### Films that contain silicon: electron affinity and minimum direct gap

Here we turn to 17 films that contain silicon. Their electron affinity and minimum direct gap, as calculated with HSE06 in VASP 6.6.1, are listed in the table that follows. The geometries entering these calculations come from a prior relaxation with PBEsol.

| crystal | crystal structure | film | electron affinity (eV) | minimum direct gap (eV) |
|---|---|---|---|---|
| SiC(110) | zinc blende | 10.8 Å, H-capped | 2.984 | 2.8 |
| Sc2TiSiO7(010) | Cm | 4.3 Å | 1.508 | 5.0 |
| SiGe2F(001) | – | 10 Å, H-capped, F at the surface | 6.047 | 1.4 |
| SiSnC2(11-20) | R3m | 10.0 Å | 4.369 | 1.4 |
| SnSiO4(010) | P2_1/c | 9.1 Å | 5.327 | 3.8 |
| SiGeSn(001) | C2/m | 5.3 Å, H-capped | 3.290 | 2.0 |
| SiGe(11-20) | P3m1 | 3.9 Å, H-capped | 2.576 | 2.9 |
| Si5Sn(11-20) | P3m1 | 4.0 Å, H-capped | 2.718 | 2.8 |
| Mg2SiSnN4(100) | I-4 | 4.7 Å | 3.141 | 2.0 |
| AlInSi2O7(001) | – | 9 Å, In at the surface | 2.450 | 3.5 |
| Lu2Si2O7(110) | C2/m | 10.6 Å | 2.068 | 5.8 |
| Si3Sn(11-20) | P3m1 | 6.0 Å, H-capped | 2.767 | 3.1 |
| TiSiN2O(010) | Cc | 8.7 Å | 2.979 | 3.0 |
| Si5Ge(100) | Imm2 | 3.9 Å, H-capped | 2.639 | 2.9 |
| SiGe4Sn(010) | Imm2 | 8.2 Å, H-capped | 3.242 | 1.5 |
| SiGe3F(010) | – | 13 Å, H-capped, F at the surface | 6.638 | 0.9 |
| Si4GeSn(010) | Cm | 4.0 Å, H-capped | 2.654 | 2.8 |

The minimum direct gap is largest for Lu2Si2O7(110), where it reaches 5.8 eV, and smallest for SiGe3F(010), where it comes to 0.9 eV. In most cases, a crystal with a larger electron affinity has a smaller minimum direct gap, though this should be read as a tendency rather than a strict rule. Looking closely, SnSiO4(010) and Si5Sn(11-20) do not fit the pattern. The electron affinity is 5.327 eV for SnSiO4(010) and 2.718 eV for Si5Sn(11-20), while the minimum direct gap is 3.8 eV for SnSiO4(010) and 2.8 eV for Si5Sn(11-20), so the minimum direct gap of SnSiO4(010) is larger.